Effective electron mass and minimum direct gap calculated for crystals that contain oxygen

For 7 crystals that contain oxygen, the effective electron mass and minimum direct gap were obtained from optB86b-vdW+U calculations in VASP and are collected in the following table. The atomic positions and cell parameters had been optimized with PBE before these calculations were performed. No calculation is involved in the mean atomic mass, which is fixed by the formula of each compound.

| crystal | structure | electron mass (mₑ) | minimum direct gap (eV) | mean atomic mass (u) |
|---|---|---|---|---|
| Hf3TiO8 | P4/mmm | 1.94 | 1.930 | 59.28 |
| SiGe3O8 | C2/m | 0.27 | 1.902 | 31.16 |
| TiGe3O8 | C2/m | 1.10 | 2.163 | 32.81 |
| HfZn2SnO6 | R3 | 0.29 | 2.776 | 52.40 |
| ScAsO4 | I-4 | 0.96 | 4.506 | 30.65 |
| HfGe3O8 | C2/m | 0.27 | 1.665 | 43.70 |
| Ge3SnO8 | C2/m | 0.19 | 0.951 | 38.72 |

Of all entries, ScAsO4 shows the largest minimum direct gap (4.506 eV) and Ge3SnO8 the smallest (0.951 eV). On the whole, crystals with a larger effective electron mass are found to have a larger minimum direct gap.

An exception is found for Hf3TiO8 and HfZn2SnO6. The effective electron mass of Hf3TiO8 is larger (1.94 mₑ against 0.29 mₑ), yet its minimum direct gap is smaller (1.930 eV against 2.776 eV). The mean minimum direct gap amounts to 1.670 eV for the 4 crystals that contain germanium and to 3.071 eV for the others.